### Ionisation energy, minimum direct gap and electron affinity of films with (010) faces

Listed below are ionisation energy, minimum direct gap and electron affinity of 10 films with (010) faces. Every value was calculated with LDA using CP2K. The crystal structures were relaxed beforehand with another method, r2SCAN.

| crystal | crystal structure | film | ionisation energy (eV) | minimum direct gap (eV) | electron affinity (eV) |
|---|---|---|---|---|---|
| ScOF(010) | P2_1/c | 10.2 Å | 4.1 | 2.840 | 1.266 |
| Sc5GaN6(010) | C2/m | 14.1 Å | 3.8 | 0.589 | 3.340 |
| Al4As3P(010) | Cm | 4.0 Å | 5.8 | 2.212 | 3.795 |
| MgZnO2(010) | Cm | 6.5 Å | 5.9 | 2.007 | 3.937 |
| TlAgSe(010) | Pnma | 9.2 Å | 5.1 | 1.131 | 3.955 |
| Ga3AlN4(010) | Cm | 6.3 Å | 6.2 | 2.019 | 4.164 |
| Al2GaInN4(010) | Cm | 8.1 Å | 5.8 | 1.489 | 4.271 |
| Al2GaInSbAs3(010) | Cm | 6.2 Å | 5.2 | 0.476 | 4.847 |
| CdBiS2Br(010) | C2/m | 6.0 Å | 5.8 | 0.836 | 4.942 |
| Al2In2BP5(010) | Cm | 5.8 Å | 5.5 | 0.391 | 5.125 |

The minimum direct gap and the electron affinity tend to move in opposite directions: a crystal whose minimum direct gap is larger usually has a smaller electron affinity. Ga3AlN4(010) runs against this: its minimum direct gap is larger than that of Sc5GaN6(010) (2.019 eV against 0.589 eV), yet its electron affinity, 4.164 eV, is larger than the 3.340 eV of Sc5GaN6(010). The 3 crystals that contain indium have a mean electron affinity of 4.748 eV, the others one of 3.628 eV.